### Maximum zone-centre phonon frequency without LO shift, volume per atom, longitudinal speed of sound and elastic constant C13 for a set of crystals of space group R3m

Below are the maximum zone-centre phonon frequency without LO shift, volume per atom, longitudinal speed of sound and elastic constant C13 of 13 crystals of space group R3m. All values come from PBEsol calculations run in VASP 6.6.1.

```
crystal	max. phonon at Γ, no LO shift (cm⁻¹)	volume per atom (Å³)	longitudinal speed of sound (km/s)	C13 (GPa)
Cd4HgSe4S	270.68	27.68	3.50	38.33
In4Sb2AsP	294.29	30.64	3.80	29.29
Zn3CdHgS5	334.30	21.47	4.39	47.17
Zn2HgS3	334.66	21.18	4.30	48.37
Ga3In2As4P	349.79	24.32	4.61	34.12
MgZnCd2S4	373.17	22.81	4.72	44.08
Al4SbAs3	374.86	24.45	5.44	35.26
AlTlAsP	407.86	24.87	4.32	34.04
BaSrNF	422.32	20.59	4.07	34.15
AlGa3InP5	450.33	21.17	5.97	41.34
Ga2PN	561.33	15.54	6.17	60.02
AlBAs2	630.97	18.18	6.29	44.23
HfTiPb2O6	808.96	13.11	4.66	85.56
```

In general, the maximum zone-centre phonon frequency without LO shift is lower where the volume per atom is larger, with some exceptions. For AlTlAsP and Zn3CdHgS5, things go the other way: AlTlAsP leads in volume per atom with 24.87 Å³ against 21.47 Å³, but its maximum zone-centre phonon frequency without LO shift is higher, at 407.86 cm⁻¹ compared with 334.30 cm⁻¹.

Taking the 3 crystals that contain mercury separately, their mean maximum zone-centre phonon frequency without LO shift is 313.21 cm⁻¹, and that of the others 467.39 cm⁻¹. Among these crystals, HfTiPb2O6 has the highest maximum zone-centre phonon frequency without LO shift (808.96 cm⁻¹) and Cd4HgSe4S the lowest (270.68 cm⁻¹).